## Crystals that contain nickel and their formation energy and mean nearest-neighbour distance

For 15 crystals that contain nickel we calculated the formation energy and mean nearest-neighbour distance with PET-OMat-S in UPET 0.3.1, and the table collects those values.

<table>
<tr><th>crystal</th><th>structure</th><th>formation energy (eV/atom)</th><th>mean nearest-neighbour distance (Å)</th></tr>
<tr><td>GdNi2Si3</td><td>P6/mmm</td><td>−0.62</td><td>2.5007</td></tr>
<tr><td>Al3Ni4Pt</td><td>Im-3m</td><td>−0.56</td><td>2.5258</td></tr>
<tr><td>MnNiP2</td><td>P-3m1</td><td>−0.48</td><td>2.3217</td></tr>
<tr><td>TiNi3</td><td>P6_3/mmc</td><td>−0.48</td><td>2.5117</td></tr>
<tr><td>NiIr2Si6</td><td>I4/mmm</td><td>−0.46</td><td>2.4168</td></tr>
<tr><td>CoNi2Si6</td><td>Cmcm</td><td>−0.41</td><td>2.3213</td></tr>
<tr><td>TiNi6SiGe5</td><td>P-6m2</td><td>−0.36</td><td>2.4304</td></tr>
<tr><td>GaNi</td><td>CsCl type</td><td>−0.35</td><td>2.5224</td></tr>
<tr><td>Fe3Co4Ni2Si3</td><td>P-3m1</td><td>−0.33</td><td>2.4199</td></tr>
<tr><td>La2CoNi</td><td>R3m</td><td>−0.19</td><td>2.6625</td></tr>
<tr><td>TiNiSi2Ge2</td><td>C2</td><td>−0.12</td><td>2.5370</td></tr>
<tr><td>CoNi2Mo2Si4</td><td>P3m1</td><td>−0.09</td><td>2.3546</td></tr>
<tr><td>Fe2Co5Ni2Si</td><td>P4/mmm</td><td>−0.09</td><td>2.4447</td></tr>
<tr><td>MnCoNi6</td><td>P4/mmm</td><td>−0.05</td><td>2.4801</td></tr>
<tr><td>NiCuRh</td><td>Imm2</td><td>0.08</td><td>2.5720</td></tr>
</table>

If you try to match formation energy against mean nearest-neighbour distance, nothing systematic comes out here. Among these crystals, NiCuRh has the highest formation energy, 0.08 eV/atom, while GdNi2Si3 has the lowest, −0.62 eV/atom.

Calculations of this kind do not show whether all of these crystals can be made, and some of them exist only on paper.